### Record of density and lattice parameter a for crystals with the cubic Laves structure

Runs in VASP with PBE gave the density and lattice parameter a of the 16 crystals with the cubic Laves structure listed in the table. Mean atomic masses were taken from the formulas, not from the calculations. Volumes from PBE tend to be slightly larger than measured ones. The densities were therefore expected to be slightly low.

| crystal | density (g/cm³) | a (Å) | mean atomic mass (u) |
|---|---|---|---|
| Os2W | 20.1 | 7.201 | 188.1 |
| YPt2 | 14.0 | 7.691 | 159.7 |
| Hf2Nb | 11.7 | 7.999 | 150.0 |
| LiRe2 | 12.8 | 7.326 | 126.5 |
| Cu2Au | 12.9 | 6.944 | 108.0 |
| Ru2Sb | 10.4 | 7.449 | 108.0 |
| In2Fe | 6.8 | 8.242 | 95.2 |
| Ca2Ta | 5.3 | 8.707 | 87.0 |
| MnRh2 | 9.3 | 7.202 | 86.9 |
| Na2Hf | 4.9 | 8.487 | 74.8 |
| Co2Ru | 10.1 | 6.609 | 73.0 |
| Rb2Na | 1.4 | 12.298 | 64.6 |
| Ni2Cu | 8.5 | 6.551 | 60.3 |
| SiGe2 | 5.0 | 7.743 | 57.8 |
| K2Ti | 1.8 | 9.816 | 42.0 |
| MnC2 | 5.4 | 5.804 | 26.3 |

In most cases, a crystal with a higher mean atomic mass also showed a higher density. Against this tendency, the density of Rb2Na (1.4 g/cm³) was lower than that of MnC2 (5.4 g/cm³), even though Rb2Na had the higher mean atomic mass (64.6 u against 26.3 u). Why Rb2Na was less dense than MnC2 despite heavier atoms: each atom took up more room (77.50 Å³ against 8.15 Å³). With density equal to mean atomic mass over volume per atom, this was the full explanation. In2Fe and Co2Ru also went against the trend. In2Fe had the higher mean atomic mass of the two (95.2 u against 73.0 u), but its density was lower, at 6.8 g/cm³ against 10.1 g/cm³ for Co2Ru. Although the atoms of In2Fe were heavier on average, it was the less dense of the two. Its volume per atom was 23.32 Å³, compared with 12.03 Å³ for Co2Ru, and density is mean atomic mass divided by volume per atom. That explained it fully. At the top of the range for density stood Os2W with 20.1 g/cm³, and at the bottom stood Rb2Na with 1.4 g/cm³.